Crystals that contain scandium and their calculated minimum direct gap and mean nearest-neighbour distance

For 8 crystals that contain scandium, the minimum direct gap and mean nearest-neighbour distance were obtained from SCAN+rVV10 calculations in VASP 6.6.1 and are collected in the following table. The mean atomic mass in the table is not a result of the calculations but follows directly from the chemical formula.

```
crystal                minimum direct gap (eV)  mean atomic mass (u)  mean nearest-neighbour distance (Å)
LiScO2 (I4_1/amd)                         4.49                    21                                 2.10
ScVO4 (I4_1/amd)                          2.99                    27                                 1.77
ScTaSn2O6 (Fm-3m)                         2.18                    56                                 2.16
ScInSeS (R3m)                             1.67                    68                                 2.73
ScSiSe3 (P-31m)                           1.43                    62                                 2.37
ScSiS3 (P-31m)                            1.37                    34                                 2.23
ScSiTe3 (P-31m)                           1.17                    91                                 2.56
ScRhTe (half-Heusler)                     0.53                    92                                 2.70
```

Among the crystals considered, ScInSeS has the largest mean nearest-neighbour distance, at 2.73 Å, while the smallest mean nearest-neighbour distance, 1.77 Å, is obtained for ScVO4. Crystals with a larger mean nearest-neighbour distance tend to have a higher mean atomic mass as well. Contrary to this tendency, LiScO2 has a larger mean nearest-neighbour distance than ScVO4 (2.10 Å against 1.77 Å), while its mean atomic mass is lower (21 u against 27 u). Down the group, the mean nearest-neighbour distance increases monotonically: ScSiS3 2.23 Å, ScSiSe3 2.37 Å, ScSiTe3 2.56 Å.